**Calculated maximum atomic spin moment and maximum gap near the Fermi level of point defects in crystals that contain antimony**

For 10 point defects in crystals that contain antimony, the maximum atomic spin moment and maximum gap near the Fermi level listed here come from calculations with HSE06, carried out in VASP 6.6.1. All values refer to crystal structures that were relaxed beforehand with PBE.

| crystal | crystal structure | defect | max. spin moment of an atom (μB) | max. gap near the Fermi level (eV) |
|---|---|---|---|---|
| ScAlSb2 | R3m | Mg-doped, cell of 28 atoms | 0.1 | 1.2 |
| In4Sb3As | P-43m | As-on-In antisite, cell of 32 atoms | 0.0 | 0.5 |
| Sb4Te3Se3 | – | 8.33% Bi, sheet | 0.1 | 0.7 |
| Cs2BiSbO4 | C2 | 25% N | 0.4 | 1.4 |
| AlInSbAs | Pmm2 | Sb-on-Al antisite, cell of 32 atoms | 0.0 | 0.4 |
| Sb2Te3 | – | Te-on-Sb antisite, sheet, cell of 35 atoms | 0.1 | 0.6 |
| Mn2BiSbO6 | R3 | Pt-doped, cell of 30 atoms | 4.4 | 0.3 |
| BiSbTe3 | – | Te-on-Bi antisite, sheet, cell of 35 atoms | 0.1 | 0.8 |
| Ca3SbAs | Pmm2 | 5.56% La, −1% biaxial strain in the (001) plane | 0.1 | 0.8 |
| AlGaSbAs | Pmm2 | 25% Ti, −3% biaxial strain in the (001) plane | 0.9 | 0.7 |

Pt-doped Mn2BiSbO6 has the smallest maximum gap near the Fermi level in the table (0.3 eV), and Cs2BiSbO4 with 25% N the largest (1.4 eV). No consistent relation between the maximum gap near the Fermi level and the maximum atomic spin moment emerges from these values.